### Crystals of space group P3m1: maximum zone-centre phonon frequency without LO shift, elastic constant C11, bulk modulus and formation energy

In this example, 16 crystals of space group P3m1 are compared. Their maximum zone-centre phonon frequency without LO shift, elastic constant C11, bulk modulus and formation energy were calculated with PET-MAD-S 1.6, using UPET 0.3.1.

```
crystal,"max. phonon at Γ, no LO shift (cm⁻¹)",C11 (GPa),bulk modulus (GPa),formation energy (eV/atom)
ZrV5CN5,758.9,534.93,274,-1.13
TaAl2WN4,843.8,398.87,240,-0.95
TaWMoP3,421.9,312.98,203,-0.68
Ti3Al2WC2,633.4,291.56,148,-0.67
Zn3Cd3Te4Se2,219.7,70.37,44,-0.63
Na3Li3As2,338.4,39.31,26,-0.62
Na3Li3Sb2,313.7,41.06,21,-0.61
SnPb5TeSe5,160.3,73.69,46,-0.61
Na3Li3P2,361.1,46.98,30,-0.57
Al2GaAs3,377.7,128.04,67,-0.56
CaZnCdSb2,171.1,84.76,44,-0.56
InAuPd2Sn,202.9,147.45,107,-0.41
Ga2InAsP2,356.2,122.08,68,-0.40
Cu2SeS,317.4,104.82,85,-0.24
Ge7Pb,275.2,94.90,54,0.11
Si4Ge2SnC3,829.1,196.24,119,0.35
```

- The highest maximum zone-centre phonon frequency without LO shift in the table is found for TaAl2WN4 (843.8 cm⁻¹), and the lowest maximum zone-centre phonon frequency without LO shift for SnPb5TeSe5 (160.3 cm⁻¹).
- A higher maximum zone-centre phonon frequency without LO shift mostly goes with a higher elastic constant C11 in this table, but not in every case.
- An exception to this tendency is formed by Na3Li3P2 and InAuPd2Sn. The maximum zone-centre phonon frequency without LO shift of Na3Li3P2 is higher (361.1 cm⁻¹ against 202.9 cm⁻¹), yet its elastic constant C11 (46.98 GPa) is lower than that of InAuPd2Sn (147.45 GPa).
- TaAl2WN4 and Si4Ge2SnC3 have nearly the same maximum zone-centre phonon frequency without LO shift, 843.8 cm⁻¹ and 829.1 cm⁻¹, but clearly different values of elastic constant C11: 398.87 GPa for TaAl2WN4 and 196.24 GPa for Si4Ge2SnC3.
- A mean maximum zone-centre phonon frequency without LO shift of 740.5 cm⁻¹ is found for the 3 crystals that contain carbon, and one of 335.3 cm⁻¹ for all the others.